### Table of band gap, longitudinal speed of sound, elastic constant C11 and shear modulus for crystals that contain zinc

For 6 crystals that contain zinc, we calculated the band gap, longitudinal speed of sound, elastic constant C11 and shear modulus with PBE, using CP2K. The results are collected in the table below.

| crystal | band gap (eV) | longitudinal speed of sound (km/s) | C11 (GPa) | shear modulus (GPa) |
|---|---|---|---|---|
| ZnPt3 (Cu3Au type) | 0.00 | 4.18 | 275.79 | 72 |
| Ti3Zn (Cu3Au type) | 0.00 | 5.81 | 166.61 | 53 |
| LiZnP (half-Heusler) | 1.34 | 6.05 | 125.56 | 51 |
| ZnCdO2 (R3m) | 0.00 | 4.77 | 137.87 | 25 |
| CdZnS2 (R3m) | 1.22 | 4.55 | 92.02 | 23 |
| ZnCl2 (I-42d) | 4.02 | 2.36 | 15.01 | 6 |

As a rule, the elastic constant C11 tends to be lower where the band gap is larger. Compare LiZnP and CdZnS2: LiZnP has a larger band gap, 1.34 eV against 1.22 eV, and still its elastic constant C11 of 125.56 GPa is higher than the 92.02 GPa of CdZnS2.

Measured band gaps are usually larger than those calculated with PBE.